Computed work function, mean nearest-neighbour distance, density of states near the Fermi level and surface energy of films with (0001) faces

The table lists 9 films with (0001) faces together with their work function, mean nearest-neighbour distance, density of states near the Fermi level and surface energy, calculated with PBE in the unnamed plane-wave code.

| crystal | crystal structure | film | work function (eV) | mean nearest-neighbour distance (Å) | DOS within 0.2 eV of the Fermi level (states/eV per atom) | surface energy (J/m²) |
|---|---|---|---|---|---|---|
| Co3Mo(0001) | P6_3/mmc | 4.1 Å | 4.946 | 2.4029 | 1.3 | 2.510 |
| Fe2Ni9Pt(0001) | P-3m1 | 18.6 Å | 5.065 | 2.4991 | 1.1 | 2.120 |
| Co3W(0001) | P6_3/mmc | 6.1 Å | 5.059 | 2.4806 | 1.0 | 2.748 |
| Al(0001) | P6_3/mmc | 16.6 Å | 4.110 | 2.8403 | 0.4 | 0.820 |
| Li2AuP(0001) | P6_3/mmc | 11.7 Å | 1.861 | 2.5251 | 0.1 | 0.394 |
| Fe3Co2(0001) | R-3m | 12.3 Å | 4.390 | 2.3934 | 0.8 | 2.602 |
| TaSi2(0001) | P6_222 | 6.6 Å | 4.199 | 2.6068 | 0.9 | 2.339 |
| Pt2Si3(0001) | P6_3/mmc | 12.1 Å | 4.383 | 2.4476 | 0.3 | 1.095 |
| Pd2Rh(0001) | CdI2 type | 6.7 Å | 5.079 | 2.7247 | 2.1 | 1.348 |

Of all crystals listed, Pd2Rh(0001) has the largest work function (5.079 eV) and Li2AuP(0001) the smallest (1.861 eV). The density of states near the Fermi level and the work function tend to rise together across the table. The tendency does not hold for Co3Mo(0001) and Fe2Ni9Pt(0001). With a density of states near the Fermi level of 1.3 states/eV per atom, Co3Mo(0001) exceeds Fe2Ni9Pt(0001) (1.1 states/eV per atom), but the work function of Co3Mo(0001), 4.946 eV, is smaller than that of Fe2Ni9Pt(0001), 5.065 eV.